Calculated estimated Vickers hardness, Poisson's ratio and c-axis thermal expansion coefficient at 300 K for crystals of space group P3m1

For 8 crystals of space group P3m1, the table gives the estimated Vickers hardness, Poisson's ratio and c-axis thermal expansion coefficient at 300 K as calculated with PET-OMAD-S using UPET.

| crystal | estimated Vickers hardness (GPa) | Poisson's ratio | c-axis thermal expansion coefficient at 300 K (×10⁻⁶/K) |
|---|---|---|---|
| In2SbAs | 3.0 | 0.307 | −6.18 |
| Al2SbAs | 4.4 | 0.280 | −2.34 |
| Al2GaP3 | 6.5 | 0.275 | 4.06 |
| Al4Sb3As | 4.4 | 0.272 | −5.26 |
| Ga2AsP | 6.1 | 0.260 | 11.51 |
| Al2GaN3 | 16.5 | 0.259 | 3.56 |
| Ga3AsP2 | 6.4 | 0.258 | 2.53 |
| SiGe | 6.9 | 0.250 | 4.70 |

In2SbAs has the highest Poisson's ratio in the table (0.307). The lowest belongs to SiGe (0.250). Crystals with a higher estimated Vickers hardness tend to have a lower Poisson's ratio, though not in every case. Compared with Ga2AsP, Al2GaP3 has the higher estimated Vickers hardness (6.5 GPa against 6.1 GPa) and still the higher Poisson's ratio (0.275 against 0.260).